## Crystals that contain sodium: band gap and electronic permittivity

Listed below are the band gap and electronic permittivity of 9 crystals that contain sodium, as calculated with PBE in VASP. All structures were first relaxed with PBEsol, and these relaxed structures were used here. Of the listed quantities, only the mean atomic mass is not a calculated result, since the formula fixes it.

| crystal | mean atomic mass (u) | band gap (eV) | electronic relative permittivity |
|---|---|---|---|
| NaCl (rock salt) | 29 | 5.16 | 2.52 |
| Na4BrCl3 (Pm-3m) | 35 | 4.87 | 2.60 |
| Na2BrCl (P4/mmm) | 40 | 4.61 | 2.69 |
| NaLiCl2 (P4/mmm) | 25 | 5.65 | 2.71 |
| Na4Br3Cl (Pm-3m) | 46 | 4.41 | 2.79 |
| NaBr (rock salt) | 51 | 4.21 | 2.88 |
| NaLi7O4 (Cm) | 11 | 4.40 | 2.89 |
| KNaPdH4 (I-4m2) | 25 | 2.34 | 3.14 |
| Na2PdH4 (I4/mmm) | 22 | 2.24 | 3.54 |

A higher electronic permittivity usually comes with a smaller band gap in this table, with some exceptions. For NaLiCl2 and Na4BrCl3 the tendency is reversed: electronic permittivity 2.71 against 2.60, band gap 5.65 eV against 4.87 eV, so NaLiCl2 has the higher electronic permittivity but the larger band gap. At the top end of the electronic permittivity range stands Na2PdH4 with 3.54. The bottom end is NaCl with 2.52. Averaged over the 5 crystals that contain chlorine, the electronic permittivity is 2.66, against 3.11 for the rest. With PBE, calculated band gaps usually come out smaller than measured values.